The formation energy, mean nearest-neighbour distance and density of crystals of space group R3m

This table gives the formation energy, mean nearest-neighbour distance and density of 7 crystals of space group R3m. The figures were calculated, using PBE within SIESTA. The mean atomic mass is simply read off from the formula of each crystal, not obtained from the calculations.

```
crystal       formation energy (eV/atom)  mean nearest-neighbour distance (Å)  density (g/cm³)  mean atomic mass (u)
V2MnCoP2                           −0.63                               2.3035            5.927                  46.3
Cd5TeSeS3                          −0.59                               2.6194            4.979                  86.5
Al3Ga4Sb3As4                       −0.29                               2.5434            4.554                  73.2
Ga3In4AsP6                         −0.27                               2.4961            4.425                  66.4
Si6GeSn3                            0.15                               2.4849            3.892                  59.7
AlInP2                             −0.41                               2.4398            3.545                  50.9
Na2Mg2CO                           −0.24                               2.3689            2.119                  20.4
```

The highest density in the table belongs to V2MnCoP2, at 5.927 g/cm³, and the lowest to Na2Mg2CO, at 2.119 g/cm³. There is a tendency, rather than a strict rule, for a higher density to accompany a lower formation energy. One case running against this is Ga3In4AsP6, whose density (4.425 g/cm³) exceeds that of AlInP2 (3.545 g/cm³) while its formation energy (−0.27 eV/atom) is higher than that of AlInP2 (−0.41 eV/atom).